For this part of the report, 11 crystals of space group P2_1/c were calculated with PBE in VASP, and their minimum direct gaps are given in the table. The crystal structures used here had been relaxed beforehand with PBEsol. Unlike the other columns, the mean atomic mass did not come from the calculations, since it follows from the formula alone.

```
crystal    mean atomic mass (u)  minimum direct gap (eV)
Na2Be2O3                   16.0                    4.437
LiNbO3                     29.6                    3.469
SrSiN2                     35.9                    3.145
ZrO2                       41.1                    3.710
ZrS2                       51.8                    0.928
La2ScInO6                  53.4                    4.309
WO3                        58.0                    1.685
TaIrO4                     72.9                    0.799
ZrSe2                      83.1                    0.576
BaGa2As2                   85.3                    1.336
PdPtSe2S2                  87.3                    0.729
```

Na2Be2O3 had the largest minimum direct gap of all the crystals, 4.437 eV, whereas the minimum direct gap of ZrSe2 was the smallest, 0.576 eV. When the crystals were compared, those with a higher mean atomic mass mostly had a smaller minimum direct gap. La2ScInO6 and SrSiN2 went against this. With 53.4 u, La2ScInO6 had a higher mean atomic mass than SrSiN2, which had 35.9 u. Even so, the minimum direct gap of La2ScInO6, 4.309 eV, was larger than that of SrSiN2, 3.145 eV.